Computed density and volume per atom for a set of crystals of space group P-3m1

For 7 crystals of space group P-3m1, the density and volume per atom were calculated with PET-OMat-S, using UPET. The table collects the results. The column of mean atomic masses is derived from the formulas rather than computed.

| crystal | density (g/cm³) | mean atomic mass (u) | volume per atom (Å³) |
|---|---|---|---|
| Ta3SiB2 | 11.928 | 98.76 | 13.75 |
| Ho2SO2 | 8.012 | 78.78 | 16.33 |
| Hf2VN3 | 11.504 | 74.99 | 10.82 |
| TaMo2N3 | 11.005 | 69.15 | 10.43 |
| Zr3HfN4 | 8.758 | 63.52 | 12.04 |
| Rb2HfF6 | 4.649 | 51.49 | 18.39 |
| CsLi3S2 | 1.794 | 36.31 | 33.61 |

There is a tendency for the density to be lower in crystals whose volume per atom is larger. Compare Ta3SiB2 with TaMo2N3: a larger volume per atom for Ta3SiB2 (13.75 Å³ against 10.43 Å³) comes with a higher density (11.928 g/cm³ against 11.005 g/cm³).

Why is Ta3SiB2 the denser crystal despite its larger volume per atom? Its atoms are heavier on average, 98.76 u compared with 69.15 u for TaMo2N3. Since density is mean atomic mass divided by volume per atom, this accounts for the difference. Among the 3 crystals that contain nitrogen, the mean volume per atom is 11.10 Å³. The other crystals give a mean of 20.52 Å³. The volume per atom ranges from 10.43 Å³ for TaMo2N3 to 33.61 Å³ for CsLi3S2.